### Volume per atom, density of states near the Fermi level and maximum atomic spin moment across crystals of three elements

The volume per atom, density of states near the Fermi level and maximum atomic spin moment shown below for 9 crystals of three elements were calculated with r2SCAN, with every run done in the unnamed code.

| crystal | structure | volume per atom (Å³) | DOS within 0.2 eV of the Fermi level (states/eV per atom) | max. spin moment of an atom (μB) |
|---|---|---|---|---|
| TbCuAs2 | P4/nmm | 18.7 | 1.222 | 5.992 |
| Mn3AlIr4 | Im-3m | 13.8 | 0.616 | 3.624 |
| In2FeF4 | I4/mmm | 16.7 | 0.563 | 3.476 |
| Mn5Al4Ga | P4/mmm | 13.9 | 0.545 | 3.393 |
| Fe5Co4Pd | P4/mmm | 11.9 | 0.420 | 3.201 |
| Fe2NiSn | F-43m | 13.4 | 0.412 | 3.021 |
| AlGaFe3 | R-3m | 13.6 | 0.472 | 2.377 |
| Al2CoB6 | R-3m | 8.2 | 0.203 | 1.907 |
| FeCoB2 | Pmn2_1 | 7.8 | 0.445 | 1.864 |

Crystals with a larger maximum atomic spin moment tend to have a larger volume per atom as well, though not without exceptions. Fe5Co4Pd goes against the trend when set beside AlGaFe3. Its maximum atomic spin moment is larger, 3.201 μB against 2.377 μB, while its volume per atom is smaller, 11.9 Å³ against 13.6 Å³. For the other crystals the mean maximum atomic spin moment is 3.647 μB, whereas the 3 crystals that contain cobalt average 2.324 μB.